Listed here are 13 films that contain tellurium together with their minimum direct gap and electron affinity. The values were computed with LDA in SIESTA. The structures used were those relaxed previously with r2SCAN, a separate method.

| crystal | crystal structure | film | minimum direct gap (eV) | electron affinity (eV) |
|---|---|---|---|---|
| Pb2TeS(11-20) | R-3m | 8.9 Å | 1.2 | 3.7 |
| TlAgTe(010) | Pnma | 9.7 Å | 1.0 | 3.7 |
| GaIn3Te2Se2(100) | C2 | 8.2 Å | 1.0 | 4.6 |
| Mg2Zn2CdTe5(010) | Imm2 | 6.7 Å | 1.9 | 3.6 |
| MgTe(001) | rock salt | 9.0 Å | 1.1 | 4.8 |
| MgCd4Te4S(010) | Cm | 4.6 Å | 2.3 | 3.5 |
| Zn2HgTe3(11-20) | P3m1 | 6.6 Å | 1.5 | 3.8 |
| Pb4TeSeS2(100) | C2/m | 21.1 Å | 0.7 | 4.6 |
| Sc2GeTe3Se(010) | Imm2 | 8.7 Å | 0.7 | 4.4 |
| GeSnSb2Te5(010) | Cm | 12.4 Å | 0.6 | 4.2 |
| MgHgTe2(11-20) | R3m | 6.9 Å | 1.5 | 3.9 |
| ZnCdTe2(11-20) | P3m1 | 6.6 Å | 2.0 | 3.6 |
| MgZnCd3Te5(11-20) | R3m | 9.0 Å | 1.7 | 3.8 |

- Among these crystals the electron affinity is largest for MgTe(001) (4.8 eV) and smallest for MgCd4Te4S(010) (3.5 eV).
- The data indicate that a smaller electron affinity is usually found alongside a larger minimum direct gap.
- One departure from this concerns MgTe(001) and GeSnSb2Te5(010). Although the minimum direct gap of MgTe(001) is larger, at 1.1 eV against 0.6 eV, its electron affinity is larger, at 4.8 eV against 4.2 eV.
- For the 3 entries that contain selenium, the mean electron affinity comes to 4.5 eV. The rest of the table averages 3.9 eV.